## Minimum optical phonon frequency, mean nearest-neighbour distance and maximum zone-centre phonon frequency without LO shift of crystals that contain niobium

Tabulated are calculated minimum optical phonon frequency, mean nearest-neighbour distance and maximum zone-centre phonon frequency without LO shift (PET-OMat-S, UPET) for 16 crystals that contain niobium.

| crystal | structure | min. optical phonon at Γ (cm⁻¹) | mean nearest-neighbour distance (Å) | max. phonon at Γ, no LO shift (cm⁻¹) |
|---|---|---|---|---|
| HfNbV2O8 | C2/m | -934.5 | 2.01 | 715.9 |
| Ta2NbCN2 | Imm2 | 144.0 | 2.10 | 709.5 |
| Nb3WMo2C3 | P3m1 | 55.8 | 2.16 | 639.0 |
| TaNbVC3 | P3m1 | 104.7 | 2.17 | 633.1 |
| NbSi2Ge2C | Imm2 | 64.0 | 2.18 | 784.2 |
| TaNb3N4 | P-6m2 | 107.3 | 2.22 | 639.0 |
| ZrNb2MoN4 | P2/m | -89.3 | 2.23 | 532.8 |
| TaNb4C5 | C2/m | 107.5 | 2.23 | 625.9 |
| Zr2HfNb2N5 | Immm | -126.2 | 2.24 | 531.8 |
| Nb3Cr3Ga2 | Pmm2 | 111.1 | 2.48 | 302.4 |
| NbMoSi4 | Cmmm | 178.2 | 2.66 | 377.8 |
| TiTaNb2Ir8 | R3m | -99.1 | 2.67 | 277.3 |
| Ta2NbAl9 | C2/m | 111.2 | 2.73 | 382.2 |
| Mg2Nb | Fddd | -108.2 | 2.81 | 290.7 |
| Nb2W | CdI2 type | 133.0 | 2.83 | 205.8 |
| Nb6PdPt | P4/mmm | 63.8 | 2.83 | 222.1 |

Crystals with a larger mean nearest-neighbour distance mostly have a lower maximum zone-centre phonon frequency without LO shift. Counter to this, the maximum zone-centre phonon frequency without LO shift of NbSi2Ge2C (784.2 cm⁻¹) is higher than that of Ta2NbCN2 (709.5 cm⁻¹), although NbSi2Ge2C has the larger mean nearest-neighbour distance (2.18 Å against 2.10 Å). Phonon frequencies listed as negative are imaginary, so the structure in this form is not dynamically stable.